Calculations with PBE0@PBE, performed in GPAW, provide the minimum direct gap, electron affinity and ionisation energy of the 8 films with (100) faces tabulated below. All calculations used structures that had previously been relaxed with PBE.

```
crystal       crystal structure             film  minimum direct gap (eV)  electron affinity (eV)  ionisation energy (eV)
Li2CN2(100)              I4/mmm            5.6 Å                     5.17                     1.0                   6.075
SiGe5(100)                I-4m2  8.1 Å, H-capped                     2.38                     2.9                   5.207
SnPbSe2(100)             P4/nmm            4.3 Å                     2.66                     3.0                   5.521
MgZnF4(100)                Cmmm            6.7 Å                     7.55                     4.0                  11.443
NaAuO2(100)                C2/m           11.9 Å                     3.83                     3.9                   7.229
GeSnO4(100)             P-42_1m            7.0 Å                     3.91                     5.8                   9.744
GaAlAs2(100)                 C2            8.1 Å                     2.46                     3.5                   5.918
NaBiSeS(100)             Pmn2_1            4.2 Å                     2.86                     2.5                   5.210
```

Of all crystals listed, GeSnO4(100) shows the largest electron affinity (5.8 eV). At the other end of the range stands Li2CN2(100), with 1.0 eV. Crystals with a larger electron affinity tend to have a higher ionisation energy as well, although the relation is not strict. A counterexample is provided by SiGe5(100) and Li2CN2(100). The former has the larger electron affinity, 2.9 eV as opposed to 1.0 eV, but the lower ionisation energy, 5.207 eV as opposed to 6.075 eV.